Calculations with r2SCAN in VASP supply the net spin moments per atom of 7 crystals that contain sodium, and the table collects the results. Before these calculations, the crystal structures had been relaxed with a different method, namely PBE+U. The column for mean atomic mass stands apart from the rest, because it is determined by the formula rather than obtained from the calculations.

```
crystal	structure	mean atomic mass (u)	net moment per atom (μB)
NaSr2Fe3O6	Fmmm	38	0.00
NaCrCoO4	Pmmn	28	0.29
NaMn3O6F	R-3	28	0.82
Na3LiV8O16	Pm	26	0.43
NaLiCoO2	P2_1/c	24	0.00
NaLiMnF4	P4_122	23	0.00
Na2VP2O8	P4bm	22	0.08
```

Comparing the mean atomic mass with the net spin moment per atom across the table, we find no consistent pattern connecting them.